We report the defect formation energy, density of states near the Fermi level and maximum shift of a host atom of 13 point defects in crystals that contain germanium. All values were obtained from r2SCAN calculations performed with the unnamed plane-wave code.

| crystal | crystal structure | defect | defect formation energy (eV) | DOS within 0.4 eV of the Fermi level (states/eV per atom) | max. shift of a host atom (Å) |
|---|---|---|---|---|---|
| LaCuAuGe2 | I-4m2 | Cu vacancy, cell of 24 atoms | 0.504 | 0.311 | 0.042 |
| Ni8Ge | I4/mmm | Ni vacancy (next to 1 Ge and 11 Ni), cell of 26 atoms | 1.529 | 1.056 | 0.056 |
| Si5Ge3SnC3 | Cm | C vacancy (next to 3 Si), cell of 23 atoms | 0.709 | 0.126 | 0.768 |
| Ti5Ge3 | P6_3/mcm | Ti vacancy (8-fold site), cell of 31 atoms | 1.208 | 0.701 | 0.102 |
| Pt8Si5Ge3 | Cm | Pt-on-Ge antisite (site 2 of 3), cell of 32 atoms | 0.487 | 0.237 | 0.298 |
| CaAu2Ge2 | I4/mmm | Ca-on-Au antisite, cell of 25 atoms | -0.442 | 0.284 | 0.234 |
| W4Si5Ge3 | Amm2 | Si-on-W antisite (next to 2 Ge and 8 Si), cell of 24 atoms | 4.815 | 0.243 | 0.205 |
| Pt2SiGe | Pm | Si-on-Ge antisite (site 2 of 4), cell of 32 atoms | -0.326 | 0.246 | 0.111 |
| TiNbGe4 | F222 | O interstitial, cell of 37 atoms | -0.266 | 0.348 | 0.369 |
| Si4GeC2 | R3m | Si vacancy (site 1 of 8), cell of 41 atoms | -0.370 | 0.153 | 0.427 |
| V2Mo8Si3Ge3 | C2 | Ge-on-Si antisite (next to 2 Ge and 8 Mo), cell of 32 atoms | 0.828 | 0.576 | 0.032 |
| Si6GeC5 | Cm | Si vacancy (site 4 of 6), cell of 35 atoms | 4.552 | 0.167 | 1.235 |
| Hf3Ge2 | P4/mbm | Ge vacancy, cell of 39 atoms | 3.436 | 0.632 | 0.098 |

A higher density of states near the Fermi level is, for the most part, accompanied by a smaller maximum shift of a host atom. This tendency is not without exceptions. Although the Ti vacancy in Ti5Ge3 has the higher density of states near the Fermi level (0.701 states/eV per atom against 0.311 states/eV per atom for the Cu vacancy in LaCuAuGe2), its maximum shift of a host atom of 0.102 Å is larger than that of the Cu vacancy in LaCuAuGe2, 0.042 Å. The highest density of states near the Fermi level in the table, 1.056 states/eV per atom, belongs to the Ni vacancy in Ni8Ge, and the lowest, 0.126 states/eV per atom, to the C vacancy in Si5Ge3SnC3. The mean density of states near the Fermi level is 0.149 states/eV per atom for the 3 crystals that contain carbon and 0.463 states/eV per atom for all others. Each defect is taken to be neutral, and its energy is defined relative to the pure elements with which atoms are exchanged.